This table gives the minimum direct gap and effective hole mass of 8 sheets that contain selenium. All values were calculated with LDA using CP2K 2026.2.

| crystal | form | minimum direct gap (eV) | hole mass (mₑ) |
|---|---|---|---|
| SnSe2 | 5 layers | 0.8 | 0.9 |
| GaSbSe3 | single layer | 1.2 | 0.3 |
| AlSe | 3 layers | 2.2 | 1.0 |
| Al2SeS | 3 layers | 2.3 | 4.9 |
| Sn3Se4S2 | 2 layers | 0.7 | 0.3 |
| MoSe2 | 5 layers | 1.5 | 0.8 |
| Bi2Se3 | single layer | 1.2 | 0.6 |
| Ga2SeS | 2 layers | 1.7 | 2.9 |

The minimum direct gap ranges from 0.7 eV for Sn3Se4S2 to 2.3 eV for Al2SeS. Looking at the effective hole masses and minimum direct gaps together, a larger effective hole mass is mostly accompanied by a larger minimum direct gap. The tendency does not hold for SnSe2 and GaSbSe3. The effective hole mass of SnSe2 is larger (0.9 mₑ, against 0.3 mₑ for GaSbSe3). Its minimum direct gap is smaller (0.8 eV, against 1.2 eV).